# Elastic constant C44, minimum optical phonon frequency and Young's modulus across crystals that contain nickel

What this table holds is the elastic constant C44, minimum optical phonon frequency and Young's modulus of 18 crystals that contain nickel. None of it is measured: every value comes from SevenNet-0 calculations run in SevenNet.

```
crystal       structure  C44 (GPa)  min. optical phonon at Γ (cm⁻¹)  Young's modulus (GPa)
MnNi2Sb        P6_3/mmc          4                             28.5                     15
CoNi2Pt2Si4        P3m1          4                             45.8                     62
InNi2AuBi          P3m1         17                             52.0                     49
Ni4RuSi10          R-3m         17                             33.6                     51
Ni3Si5Sb           P3m1         18                             38.8                     61
NiRuSi4          P4/mmm         20                             57.1                     39
VNi4Si10           R-3m         24                             43.2                     69
Al3NiAg            P3m1         26                            104.6                     72
NiSi2          fluorite         31                            210.3                     64
Co3NiSiGe          P3m1         34                             99.1                     71
Fe2Co3Ni3          R-3m         39                             97.0                    113
Co3Ni3Pd            R3m         51                             45.7                    169
Ni3SeO6              R3         67                            147.9                    180
FeNi3        Cu3Au type         76                            193.1                    148
Mn2FeNi9         P4/mmm         76                             87.7                    161
NiPd3        Cu3Au type         98                            123.0                    158
Al5Co4Ni           P4/m         99                            133.3                    183
Mn3Fe3Ni2          P4mm        164                            105.5                    245
```

Looking across the table, a higher elastic constant C44 tends to come with a higher Young's modulus. The tendency does not hold for every pair. NiRuSi4 has the higher elastic constant C44 (20 GPa against 4 GPa for CoNi2Pt2Si4), yet its Young's modulus of 39 GPa is lower than that of CoNi2Pt2Si4, at 62 GPa. The mean elastic constant C44 is 89 GPa for the 4 crystals that contain iron and 36 GPa for all the rest.